### Elastic constant C11, elastic constant C44 and bulk modulus of crystals of three elements: calculated values

For 17 crystals of three elements, the elastic constant C11, elastic constant C44 and bulk modulus were calculated with EAM using LAMMPS, and the values are given below.

```
crystal             C11 (GPa)  C44 (GPa)  bulk modulus (GPa)
TaFe2W (Heusler)       293.51        111               225.8
FeNi3Pt (I4mm)         243.12        109               163.7
AlPtW6 (Pm-3)          510.42        103               282.0
Fe6Ni5Pt (P4/mmm)      243.77        100               141.4
Fe3Ni3Pt2 (P4mm)       217.90         98               183.8
Fe4CoPt5 (P4/mmm)      324.07         90               217.3
FeAgPd6 (P4/mmm)       221.40         70               181.5
TiPtMo2 (P4_2/mmc)     348.37         62               210.3
Co5Ni4Pt (P3m1)        267.97         59               177.8
Ni2PdPt (R-3m)         270.24         50               177.8
Co3Ni2Pd2 (R3m)        255.04         49               160.2
Fe2Co5Cu3 (P3m1)       227.00         46               153.5
Co2AgPd (P-6m2)        249.44         42               161.1
Co2CuAg (R3m)          206.74         35               138.1
AlCu3Pt (R3m)          168.34         25               105.6
Ti2Al2Cu (R3m)         138.69         24                84.4
Al4NiPt (I422)          61.00         14                58.9
```

Of all entries, AlPtW6 has the highest bulk modulus, at 282.0 GPa, while Al4NiPt has the lowest, at 58.9 GPa. Crystals with a higher elastic constant C11 tend to have a higher bulk modulus as well.

An exception is found in Co3Ni2Pd2 and Fe3Ni3Pt2: the elastic constant C11 of Co3Ni2Pd2 is higher (255.04 GPa against 217.90 GPa), yet its bulk modulus is lower (160.2 GPa against 183.8 GPa). A further exception is found for Co2AgPd and FeAgPd6: the elastic constant C11 of Co2AgPd is higher (249.44 GPa against 221.40 GPa), yet its bulk modulus is lower (161.1 GPa against 181.5 GPa). The 4 crystals that contain copper have a mean bulk modulus of 120.4 GPa. For the others, the mean is 180.1 GPa.